Calculated band gaps of crystals of space group Pmn2_1

The following table presents calculated values of the band gaps for 13 crystals of space group Pmn2_1. The calculations were performed in GPAW 26.7.0 with HSE06@PBE. The calculations were performed on crystal structures that had first been relaxed with r2SCAN. It should be kept in mind that the mean atomic mass follows from the formula and is therefore not an outcome of the calculations.

```json
[
  {"crystal": "AlHO2", "band gap (eV)": 7.9, "mean atomic mass (u)": 15.00},
  {"crystal": "BeSiN2", "band gap (eV)": 5.4, "mean atomic mass (u)": 16.28},
  {"crystal": "GaHO2", "band gap (eV)": 5.1, "mean atomic mass (u)": 25.68},
  {"crystal": "InHO2", "band gap (eV)": 3.5, "mean atomic mass (u)": 36.96},
  {"crystal": "Mg2GaAgS4", "band gap (eV)": 3.4, "mean atomic mass (u)": 44.31},
  {"crystal": "MgCd2S3", "band gap (eV)": 2.4, "mean atomic mass (u)": 57.55},
  {"crystal": "GaInAsP", "band gap (eV)": 1.2, "mean atomic mass (u)": 72.61},
  {"crystal": "GaInSeS", "band gap (eV)": 2.2, "mean atomic mass (u)": 73.89},
  {"crystal": "In3AsP2", "band gap (eV)": 0.8, "mean atomic mass (u)": 80.22},
  {"crystal": "In2SeS", "band gap (eV)": 1.9, "mean atomic mass (u)": 85.17},
  {"crystal": "CdHgS2", "band gap (eV)": 1.2, "mean atomic mass (u)": 94.28},
  {"crystal": "Bi2IBrO2", "band gap (eV)": 2.9, "mean atomic mass (u)": 109.46},
  {"crystal": "Bi2Se2ICl", "band gap (eV)": 2.2, "mean atomic mass (u)": 123.04}
]
```

Among these crystals, the band gap is largest for AlHO2 (7.9 eV) and smallest for In3AsP2 (0.8 eV). In most cases, a larger band gap is accompanied by a lower mean atomic mass. Bi2IBrO2 departs from this tendency: its band gap is larger than that of GaInAsP (2.9 eV against 1.2 eV), yet its mean atomic mass is higher (109.46 u against 72.61 u). A mean band gap of 5.5 eV is found for the 3 crystals that contain hydrogen, compared with 2.4 eV for the rest of the table. Replacing one element by the next member of its group, as in AlHO2 7.9 eV, GaHO2 5.1 eV, InHO2 3.5 eV, lowers the band gap at each step.